### The Young's modulus and maximum zone-centre phonon frequency without LO shift of crystals that contain tungsten

The table below lists the Young's modulus and maximum zone-centre phonon frequency without LO shift of 14 crystals that contain tungsten, all calculated with PET-OMAD-S in UPET 0.3.1.

```
crystal    structure  Young's modulus (GPa)  max. phonon at Γ, no LO shift (cm⁻¹)
ReW2O9          Cmmm                  280.3                                   930
WGeO5           Amm2                  219.1                                   875
TaNb2WC4         R3m                  370.1                                   696
Ta2NbW2C5       C2/m                  348.6                                   690
Ti2NbWO8        P2/m                  241.7                                   686
ZrNbWC3         P3m1                  396.4                                   678
Hf2W5N7         C2/m                  292.5                                   667
Hf2TiWSi8       C222                  262.1                                   409
W2Si3Ge           Cm                  383.2                                   409
RuWSi2       Heusler                  185.3                                   319
WMoGe2          P2_1                  275.0                                   303
NbW4          I4/mmm                  273.6                                   231
TaW6Mo          P2/m                  282.9                                   225
TaW3            R-3m                  263.9                                   208
```

Sorting by maximum zone-centre phonon frequency without LO shift leaves the Young's modulus scattered without a clear pattern. Ti2NbWO8 and ZrNbWC3 are almost twins in maximum zone-centre phonon frequency without LO shift (686 cm⁻¹ and 678 cm⁻¹) but not in Young's modulus, where they reach 241.7 GPa and 396.4 GPa.